Calculated volume per atom, maximum zone-centre phonon frequency without LO shift and minimum optical phonon frequency of crystals of space group Fd-3m

This table holds 8 crystals of space group Fd-3m. The volume per atom, maximum zone-centre phonon frequency without LO shift and minimum optical phonon frequency shown for each were calculated with r2SCAN in the unnamed code.

```json
[
  {"crystal": "Ge3N4", "volume per atom (Å³)": 9.9, "max. phonon at Γ, no LO shift (cm⁻¹)": 853.23, "min. optical phonon at Γ (cm⁻¹)": 155},
  {"crystal": "V2C", "volume per atom (Å³)": 10.9, "max. phonon at Γ, no LO shift (cm⁻¹)": 741.71, "min. optical phonon at Γ (cm⁻¹)": 177},
  {"crystal": "Co3S4", "volume per atom (Å³)": 14.2, "max. phonon at Γ, no LO shift (cm⁻¹)": 412.29, "min. optical phonon at Γ (cm⁻¹)": 153},
  {"crystal": "Si3N4", "volume per atom (Å³)": 8.2, "max. phonon at Γ, no LO shift (cm⁻¹)": 980.98, "min. optical phonon at Γ (cm⁻¹)": 320},
  {"crystal": "Al3Te4", "volume per atom (Å³)": 28.1, "max. phonon at Γ, no LO shift (cm⁻¹)": 310.06, "min. optical phonon at Γ (cm⁻¹)": 59},
  {"crystal": "HfS2", "volume per atom (Å³)": 23.2, "max. phonon at Γ, no LO shift (cm⁻¹)": 335.15, "min. optical phonon at Γ (cm⁻¹)": 51},
  {"crystal": "In3Te4", "volume per atom (Å³)": 34.5, "max. phonon at Γ, no LO shift (cm⁻¹)": 145.81, "min. optical phonon at Γ (cm⁻¹)": 24},
  {"crystal": "Sn3N4", "volume per atom (Å³)": 13.2, "max. phonon at Γ, no LO shift (cm⁻¹)": 740.11, "min. optical phonon at Γ (cm⁻¹)": 106}
]
```

The largest volume per atom in the table belongs to In3Te4 (34.5 Å³), the smallest to Si3N4 (8.2 Å³). Without a single exception, the crystal that ranks higher in maximum zone-centre phonon frequency without LO shift ranks lower in volume per atom. Take the series Si3N4 8.2 Å³, Ge3N4 9.9 Å³, Sn3N4 13.2 Å³. One element goes down its group step by step, and each step raises the volume per atom. Among the 3 crystals that contain nitrogen, the volume per atom averages 10.4 Å³. The remaining crystals average 22.2 Å³.